The 9 crystals that contain sodium in the table below were treated with r2SCAN in the unnamed plane-wave code, and their calculated mean nearest-neighbour distance, minimum optical phonon frequency and maximum zone-centre phonon frequency without LO shift are listed.

```
crystal            mean nearest-neighbour distance (Å)  min. optical phonon at Γ (cm⁻¹)  max. phonon at Γ, no LO shift (cm⁻¹)
NaAuTe (P4/nmm)                                   3.01                            -51.5                                 150.4
Na3Bi (Fm-3m)                                     3.29                             77.8                                 160.6
Na3CuI4 (P-43m)                                   2.80                             26.0                                 164.2
Na2Au2TeSe (P4mm)                                 2.93                            -77.4                                 167.5
NaLuSe2 (R-3m)                                    2.86                            109.9                                 189.7
KNaGa2Te4 (I422)                                  2.86                             34.9                                 227.7
ThNaCuS3 (Cmcm)                                   2.51                             48.7                                 315.2
Na5LiS6 (Amm2)                                    2.48                            -35.6                                 472.9
KNaNb2O6 (R3m)                                    2.04                            -40.8                                 924.0
```

Within this set, the minimum optical phonon frequency does not vary with the mean nearest-neighbour distance in any systematic way. Values of the minimum optical phonon frequency range from -77.4 cm⁻¹ for Na2Au2TeSe to 109.9 cm⁻¹ for NaLuSe2. A similar mean nearest-neighbour distance does not imply a similar minimum optical phonon frequency: ThNaCuS3 and Na5LiS6, at 2.51 Å and 2.48 Å, have minimum optical phonon frequencies of 48.7 cm⁻¹ and -35.6 cm⁻¹ respectively.

Negative entries in the table denote imaginary phonon frequencies, which indicate that the structure is not stable in this form.